Calculations with PBEsol, performed in VASP 6.6.1, provide the defect formation energy and maximum gap near the Fermi level of the 9 silicon vacancies shown below.

```
crystal   crystal structure                                                                                defect  defect formation energy (eV)  max. gap near the Fermi level (eV)
Si3SnC4                P3m1  Si vacancy (site 2 of 3), −1.5% biaxial strain in the (0001) plane, cell of 31 atoms                         7.372                                 0.4
Zr3Si3N8                 R3                                                          Si vacancy, cell of 27 atoms                         6.681                                 1.0
BeSiN2                I-42d                                                          Si vacancy, cell of 31 atoms                         9.046                                 3.5
BaSi6N8O               Imm2                                            Si vacancy (next to 4 N), cell of 31 atoms                        11.761                                 3.4
Si2C3                   R3m                                            Si vacancy (site 1 of 4), cell of 39 atoms                         5.992                                 0.2
Si3As4                P-43m                                                          Si vacancy, cell of 27 atoms                         0.989                                 0.4
Si3Ge3N8                 C2                                            Si vacancy (site 2 of 2), cell of 27 atoms                        10.530                                 2.1
TiSiC2               P6_3mc                                                          Si vacancy, cell of 31 atoms                         5.111                                 0.6
SiC                      Cm                                            Si vacancy (site 6 of 6), cell of 23 atoms                         4.260                                 0.9
```

The largest maximum gap near the Fermi level belongs to the Si vacancy in BeSiN2 (3.5 eV), the smallest to the Si vacancy in Si2C3 (0.2 eV). Across the table, the maximum gap near the Fermi level is usually larger where the defect formation energy is higher.

Against this tendency, the maximum gap near the Fermi level of the Si vacancy in Si3SnC4 is smaller than that of the Si vacancy in SiC, 0.4 eV as opposed to 0.9 eV, even though the Si vacancy in Si3SnC4 has the higher defect formation energy of the two (7.372 eV as opposed to 4.260 eV). Separating the 4 crystals that contain nitrogen from the rest gives mean maximum gap near the Fermi level values of 2.5 eV and 0.5 eV respectively. All defects considered are neutral. Their energies are given for atoms exchanged with the pure elements.